Listed below are 7 crystals of space group Pmm2. Their maximum zone-centre phonon frequency without LO shift, Young's modulus, minimum optical phonon frequency and bulk modulus were calculated in UPET 0.3.1 with PET-OMat-S.

| crystal | max. phonon at Γ, no LO shift (cm⁻¹) | Young's modulus (GPa) | min. optical phonon at Γ (cm⁻¹) | bulk modulus (GPa) |
|---|---|---|---|---|
| Ga3In2TlSb6 | 188.7 | 50.69 | 24.9 | 37.9 |
| MnFeNiPd | 248.7 | 161.76 | 133.1 | 144.8 |
| MnFeCo3Ni3 | 279.4 | 207.07 | 149.7 | 170.8 |
| Ni6Si5Ge | 410.0 | 141.65 | 82.2 | 167.6 |
| Ta3NbP4 | 410.7 | 307.04 | 113.3 | 196.3 |
| Si5Ge2SnC4 | 700.8 | 179.67 | 81.8 | 129.6 |
| MgGaB2C2 | 1300.3 | 145.99 | 40.6 | 109.3 |

The highest minimum optical phonon frequency belongs to MnFeCo3Ni3 at 149.7 cm⁻¹, the lowest minimum optical phonon frequency to Ga3In2TlSb6 at 24.9 cm⁻¹. Mostly, a crystal with a higher bulk modulus also has a higher minimum optical phonon frequency. Ni6Si5Ge and MnFeNiPd go against this. Ni6Si5Ge has the higher bulk modulus (167.6 GPa against 144.8 GPa) but a lower minimum optical phonon frequency (82.2 cm⁻¹ against 133.1 cm⁻¹).